This table gives the lattice parameter b and band gap of 7 crystals of space group C222_1 that contain arsenic. Every value was computed with PBEsol using VASP.

```
crystal	b (Å)	band gap (eV)
Ga2AgAsSeS	17.67	0.0
Al3SbAs2	17.48	1.2
Ga3SbAs2	17.39	0.2
In3As2P	18.04	0.0
LaAs3O9	11.72	3.0
Al3AsP2	16.61	1.4
AlGa2AsP2	16.56	1.3
```

Crystals with a larger lattice parameter b mostly have a smaller band gap, though there are exceptions. Consider Al3SbAs2 and Ga3SbAs2. Although the lattice parameter b of Al3SbAs2 is larger (17.48 Å against 17.39 Å), its band gap is larger: 1.2 eV against 0.2 eV.